### Calculated Young's modulus and c-axis phonon-limited resistivity at 300 K of crystals that contain nitrogen

This table gives the Young's modulus and c-axis phonon-limited resistivity at 300 K of 10 crystals that contain nitrogen. All values were calculated with PBEsol using the unnamed code.

```
crystal,structure,Young's modulus (GPa),c-axis phonon-limited resistivity at 300 K (μΩ cm)
Zr4CN3,I4/mmm,422,19.2
Nb2W2CN,P4mm,445,33.7
HfTi2NbN4,P-6m2,411,15.5
TaNbN2,P-6,470,15.5
TaW2N3,P-6m2,496,47.2
Zr3CN2,I4/mmm,427,17.7
Hf2InN,P6_3/mmc,241,25.2
HfTiCN,P4/mmm,483,14.9
ZrHf2CN2,P-3m1,442,13.1
ZrTi2N3,I4/mmm,434,40.0
```

The Young's moduli show no clear dependence on the c-axis phonon-limited resistivities at 300 K in this table. I obtain the highest c-axis phonon-limited resistivity at 300 K for TaW2N3, with 47.2 μΩ cm, and the lowest for ZrHf2CN2, with 13.1 μΩ cm. The 4 crystals that contain hafnium have a mean c-axis phonon-limited resistivity at 300 K of 17.2 μΩ cm, compared with 28.9 μΩ cm for the others.